In this exercise we look at 8 crystals that contain cadmium. For each one, the band gap, minimum optical phonon frequency, bulk modulus and volume per atom were calculated with PBEsol, using the unnamed code.

```
crystal     structure  band gap (eV)  min. optical phonon at Γ (cm⁻¹)  bulk modulus (GPa)  volume per atom (Å³)
Lu2CdSiO6         R-3          3.117                            103.0               144.0                 11.46
CdSn2Se2S        P3m1          0.000                             56.4                62.7                 24.13
Cd4HgS5           I-4          0.679                             42.0                61.2                 24.83
SrLi2CdSb2     Pmc2_1          0.420                             33.1                30.9                 25.27
Cd2TeS           P3m1          0.000                             31.6                48.1                 29.21
Zn2Cd2TeS3       P3m1          0.000                             25.9                58.2                 23.91
CdTe              R3m          0.674                             23.8                41.2                 34.17
Cd3Hg2Te5         R3m          0.000                             18.4                41.6                 34.30
```

Now compare volume per atom with bulk modulus. On the whole, the crystals with a larger volume per atom are the ones whose bulk modulus is lower. A departure from this is found for Cd3Hg2Te5 and SrLi2CdSb2. Although the volume per atom of Cd3Hg2Te5 is larger (34.30 Å³ versus 25.27 Å³), its bulk modulus is higher (41.6 GPa versus 30.9 GPa). If we pick out the 4 crystals that contain tellurium, their mean volume per atom is 30.40 Å³, compared with 21.42 Å³ for the remaining ones. The volume per atom ranges from 11.46 Å³ for Lu2CdSiO6 up to 34.30 Å³ for Cd3Hg2Te5.